Results for point defects in crystals that contain sulfur: change in volume per atom and maximum gap near the Fermi level

The change in volume per atom and maximum gap near the Fermi level shown here for 11 point defects in crystals that contain sulfur come from PBE calculations run in SIESTA.

```
crystal     crystal structure                                                              defect  change in volume (%)  max. gap near the Fermi level (eV)
CrCuS2                    R3m                                          Zn-doped, cell of 28 atoms                 0.851                                 0.7
Cd3Se2S                    R3                                           P-doped, cell of 24 atoms                 0.005                                 0.7
ZnS               zinc blende                                                             12.5% P                 0.242                                 1.8
Be3HgS4                    Cm                                                            8.33% Ga                 3.463                                 1.2
MgZn4Se2S3                R3m                                                            16.7% Cl                 3.610                                 0.5
Zr3HfS8                    Pm                                           Y-doped, cell of 24 atoms                 1.669                                 1.1
Zn3CdSeS3                P3m1  Al-doped, +3% biaxial strain in the (0001) plane, cell of 32 atoms                 0.698                                 1.3
MgCd4Se4S                Imm2                                                            12.5% As                −0.143                                 0.7
ZnCd3Se2S2                 Pm                   16.7% In, +1.2% biaxial strain in the (001) plane                 1.790                                 0.4
HfZnCu2S4                 I-4                                          Ag-doped, cell of 32 atoms                 1.744                                 1.4
NaLuS2                   R-3m                                          Bi-doped, cell of 28 atoms                 1.862                                 2.5
```

Change in volume per atom ranges from −0.143 % for MgCd4Se4S with 12.5% As to 3.610 % for MgZn4Se2S3 with 16.7% Cl. In these data, change in volume per atom and maximum gap near the Fermi level do not appear to be related in any clear way. Change in volume per atom averages 0.588 % among the 4 crystals that contain cadmium and 1.920 % among the others.